Using GPAW, we computed the mean nearest-neighbour distance, formation energy and band gap of 7 crystals of space group R3 at the WC level. The results are listed in the table. The column for the mean atomic mass contains values derived from the chemical formulae, not from the calculations.

```
crystal	mean atomic mass (u)	mean nearest-neighbour distance (Å)	formation energy (eV/atom)	band gap (eV)
ScGa3O6	35	1.972	-2.3174	3.17
ScGa2InO6	40	2.015	-2.2305	2.73
Na2TaNbO6	42	2.013	-2.6363	2.70
YGa2InO6	44	2.049	-2.2091	2.34
ScGaIn2O6	44	2.051	-2.1627	2.33
ScIn3O6	49	2.101	-2.1058	2.15
Ca2ZrHfS6	54	2.577	-1.7684	1.48
```

In general, the band gap decreases as the mean nearest-neighbour distance increases, so that a larger mean nearest-neighbour distance mostly goes with a smaller band gap. For ScGa2InO6 and Na2TaNbO6 the trend is reversed: ScGa2InO6 has the larger mean nearest-neighbour distance of the two (2.015 Å against 2.013 Å), while its band gap is larger (2.73 eV against 2.70 eV). With a mean nearest-neighbour distance of 2.577 Å, Ca2ZrHfS6 stands at the upper end of the range, while ScGa3O6, at 1.972 Å, marks the lower end. Band gaps calculated with WC are usually smaller than measured ones. Calculations of this kind do not show whether all of these crystals can be made, and some of them exist only on paper.